Crystals that contain phosphorus: computed densities of states near the Fermi level

Calculations with PBE+D3(BJ), carried out in GPAW, give the densities of states near the Fermi level of the 15 crystals that contain phosphorus listed below. Relaxed structures were taken from a prior step with PBEsol. Derived from the formula alone, the mean atomic mass is not a calculated result.

```
crystal    structure  mean atomic mass (u)  DOS within 0.2 eV of the Fermi level (states/eV per atom)
Ga2PN           P3m1                    46                                                      0.079
Zn3Cu3P4       P-43m                    51                                                      0.400
AlB2Sb2P       I-4m2                    54                                                      0.237
LiCu4As2P     P4/mmm                    55                                                      0.518
RbSn2PCl6     P4/mmm                    57                                                      1.423
In3BP4          Pmmm                    60                                                      0.454
LiCu4Sb2P     P4/mmm                    67                                                      0.407
GaIn3P4         Pmmm                    67                                                      0.358
Ga3SbAsP        P3m1                    73                                                      0.025
CdSnP2          P3m1                    73                                                      0.139
CdSnP2           R3m                    73                                                      0.125
Ga3SbAs3P         Pm                    73                                                      0.158
Ga2InSb2P       P3m1                    88                                                      0.086
LiCu4Bi2P     P4/mmm                    89                                                      0.306
Cu3Hg3P4       P-43m                    92                                                      0.651
```

At one end of the range lies RbSn2PCl6, with a density of states near the Fermi level of 1.423 states/eV per atom. At the other lies Ga3SbAsP, with 0.025 states/eV per atom. No clear relation between mean atomic mass and density of states near the Fermi level appears in this table. Along the series LiCu4As2P 0.518 states/eV per atom, LiCu4Sb2P 0.407 states/eV per atom, LiCu4Bi2P 0.306 states/eV per atom, in which one element moves down its group, the density of states near the Fermi level falls at each step.